The table lists ionisation energy, band gap and electron affinity for 6 films that contain caesium, calculated at the PBEsol level with SIESTA. Geometries come from an earlier relaxation with PBE.

```
crystal             crystal structure    film  ionisation energy (eV)  band gap (eV)  electron affinity (eV)
CsNaAu2(110)                   P4/mmm   5.6 Å                   3.082           0.29                    2.79
Cs2PtI3Cl3(11-20)                 R3m   4.0 Å                   5.613           1.47                    4.14
CsKPtBr3Cl3(11-20)                R3m   7.5 Å                   6.479           1.74                    4.74
CsGaS2(001)                      C2/c  11.0 Å                   4.974           2.76                    2.21
CsTlICl(110)                     P4mm   3.5 Å                   4.843           3.03                    1.82
CsMgCl3(11-20)               P6_3/mmc   7.4 Å                   6.524           5.23                    1.30
```

Among these crystals, CsMgCl3(11-20) shows the largest band gap and CsNaAu2(110) the smallest, with 5.23 eV and 0.29 eV. A larger band gap tends to go with a smaller electron affinity. One departure: CsKPtBr3Cl3(11-20) exceeds CsNaAu2(110) in band gap (1.74 eV against 0.29 eV), while its electron affinity of 4.74 eV is larger than the 2.79 eV of CsNaAu2(110).